### Density of states near the Fermi level, work function and surface energy across films with (100) faces

I ran PBE calculations in VASP for 9 films with (100) faces. The table gives their density of states near the Fermi level, work function and surface energy.

| crystal | crystal structure | film | DOS within 0.2 eV of the Fermi level (states/eV per atom) | work function (eV) | surface energy (J/m²) |
|---|---|---|---|---|---|
| ZrTa5C6(100) | C2/m | 9.6 Å | 0.33 | 4.1 | 3.4 |
| TiCu(100) | Pnma | 7.8 Å | 1.49 | 3.6 | 1.7 |
| Ni2Pd(100) | Immm | 4.0 Å | 1.63 | 4.6 | 1.9 |
| Hf3CN2(100) | C2/m | 9.7 Å | 0.45 | 3.4 | 3.4 |
| VCrPt4(100) | C2/m | 12.6 Å | 0.96 | 5.0 | 2.0 |
| TaVN2(100) | Imm2 | 7.2 Å | 0.70 | 4.3 | 3.0 |
| FeNi(100) | C2/m | 8.3 Å | 1.03 | 4.8 | 1.9 |
| NbV(100) | Cmmm | 9.6 Å | 1.14 | 3.6 | 2.2 |
| TiMoSi2(100) | Pmn2_1 | 7.9 Å | 0.73 | 4.3 | 1.9 |

Crystals with a higher density of states near the Fermi level mostly have a lower surface energy. It is a tendency, not a strict rule. Against this, NbV(100) has a higher density of states near the Fermi level than TiMoSi2(100) (1.14 states/eV per atom against 0.73 states/eV per atom). Its surface energy, 2.2 J/m², is higher than that of TiMoSi2(100), 1.9 J/m².